### Crystals of three elements compared by mean nearest-neighbour distance and density of states near the Fermi level

This table gives calculated mean nearest-neighbour distance and density of states near the Fermi level of 8 crystals of three elements. The calculations were done with LDA in CP2K 2026.2.

| crystal | mean nearest-neighbour distance (Å) | DOS within 0.2 eV of the Fermi level (states/eV per atom) |
|---|---|---|
| Zr3GeSn2 (Cm) | 2.773 | 0.376 |
| GeSn2C (P6_3mc) | 2.280 | 0.150 |
| SiSnC (Cm) | 1.887 | 0.252 |
| ZnNiCu2 (P4/mmm) | 2.478 | 0.268 |
| YB2C2 (P4/mbm) | 1.730 | 0.170 |
| GaAgTe2 (P-42_1m) | 2.771 | 0.453 |
| Ni2TeS (R3m) | 2.289 | 0.577 |
| CuSn3O4 (P4mm) | 2.102 | 0.206 |

In general, the density of states near the Fermi level increases with the mean nearest-neighbour distance, though not in every case. Compare Zr3GeSn2 and Ni2TeS. With 2.773 Å, the mean nearest-neighbour distance of Zr3GeSn2 is larger than the 2.289 Å of Ni2TeS, yet its density of states near the Fermi level, 0.376 states/eV per atom, is lower than 0.577 states/eV per atom. Similar mean nearest-neighbour distance does not mean similar density of states near the Fermi level: GeSn2C and Ni2TeS have mean nearest-neighbour distances of 2.280 Å and 2.289 Å, yet densities of states near the Fermi level of 0.150 states/eV per atom and 0.577 states/eV per atom. The mean nearest-neighbour distance ranges from 1.730 Å for YB2C2 to 2.773 Å for Zr3GeSn2.